**Table of crystals of space group Imm2: minimum direct gaps**

With WC in SIESTA, the minimum direct gaps were calculated for 17 crystals of space group Imm2. The results are listed in the table. Relaxation of the structures was done beforehand, with r2SCAN. The mean atomic mass was not calculated here. It is given by the chemical formula alone.

<table>
<tr><th>crystal</th><th>mean atomic mass (u)</th><th>minimum direct gap (eV)</th></tr>
<tr><td>LaYAl2O6</td><td>37.8</td><td>4.0</td></tr>
<tr><td>LaSc3Se6</td><td>74.8</td><td>0.6</td></tr>
<tr><td>YGaInN3</td><td>52.6</td><td>0.6</td></tr>
<tr><td>Ga5As4P</td><td>67.9</td><td>0.7</td></tr>
<tr><td>YScGaN3</td><td>40.9</td><td>1.5</td></tr>
<tr><td>B3SbAs2</td><td>50.7</td><td>1.5</td></tr>
<tr><td>YAlGaN3</td><td>37.9</td><td>1.4</td></tr>
<tr><td>Ga5As3P2</td><td>63.5</td><td>1.0</td></tr>
<tr><td>AlGaInAs3</td><td>72.7</td><td>0.5</td></tr>
<tr><td>B3As2P</td><td>35.5</td><td>1.9</td></tr>
<tr><td>AlGa2SbAs2</td><td>73.0</td><td>0.4</td></tr>
<tr><td>LaSc3S6</td><td>46.6</td><td>0.9</td></tr>
<tr><td>Lu4Cu4Se7S</td><td>96.2</td><td>1.4</td></tr>
<tr><td>Na5LiC6</td><td>16.2</td><td>3.5</td></tr>
<tr><td>GaIn4As2P3</td><td>77.2</td><td>0.2</td></tr>
<tr><td>Al4Cu4Se7S</td><td>59.2</td><td>0.9</td></tr>
<tr><td>LaSc3O6</td><td>37.0</td><td>3.5</td></tr>
</table>

At the top of the range in minimum direct gap stands LaYAl2O6, with 4.0 eV. At the bottom stands GaIn4As2P3, with 0.2 eV. Crystals with a higher mean atomic mass mostly have a smaller minimum direct gap. This is a tendency, not a strict rule.

Against this tendency, the minimum direct gap of Lu4Cu4Se7S (1.4 eV) is larger than that of YGaInN3 (0.6 eV), although Lu4Cu4Se7S has a higher mean atomic mass (96.2 u against 52.6 u). Nearly equal mean atomic mass does not mean equal minimum direct gap here. LaYAl2O6 has 37.8 u and 4.0 eV. YAlGaN3 has 37.9 u and 1.4 eV. Calculations of this kind do not show whether all of these crystals can be made. Some of them exist only on paper.